# A table of maximum atomic spin moment, maximum shift of a host atom and maximum gap near the Fermi level for aluminium vacancies

Here we have 9 aluminium vacancies, and for each one the maximum atomic spin moment, maximum shift of a host atom and maximum gap near the Fermi level were calculated with PBEsol, using the unnamed code.

```
crystal,crystal structure,defect,max. spin moment of an atom (μB),max. shift of a host atom (Å),max. gap near the Fermi level (eV)
Al2O3,R-3,"Al vacancy (site 1 of 3), cell of 69 atoms",0.28,0.16,5.5
ScAl3O6,Cm,"Al vacancy (site 2 of 3), cell of 29 atoms",0.51,0.35,4.0
Al3GaO6,Cm,"Al vacancy (site 1 of 3), cell of 29 atoms",0.47,0.40,3.9
TaAlO4,Pbcn,"Al vacancy, cell of 47 atoms",0.29,0.23,3.5
LiAl10CuO16,P2/m,"Al vacancy (site 2 of 5), cell of 27 atoms",0.92,0.24,3.2
AlGa3O6,R3,"Al vacancy, cell of 39 atoms",0.34,0.23,3.1
Ta3Al3N8,Pm,"Al vacancy (site 3 of 3), cell of 41 atoms",0.49,0.42,1.0
AlGaCu2O4,C2/m,"Al vacancy, +2.4% biaxial strain in the (10-10) plane, cell of 31 atoms",0.27,0.18,0.8
ScAlN2,P4/mmm,"Al vacancy, cell of 31 atoms",0.07,0.23,0.6
```

The maximum atomic spin moment and the maximum shift of a host atom go the same way on the whole, in that the larger the one, the larger the other, as a rule rather than without fail. Compare the Al vacancy in Al2O3 with the Al vacancy in ScAlN2. The maximum atomic spin moment is larger for the Al vacancy in Al2O3 (0.28 μB against 0.07 μB), but the maximum shift of a host atom of the Al vacancy in Al2O3 is smaller (0.16 Å against 0.23 Å). If you run down the column, the Al vacancy in Ta3Al3N8 has the largest maximum shift of a host atom at 0.42 Å, and the Al vacancy in Al2O3 has the smallest at 0.16 Å.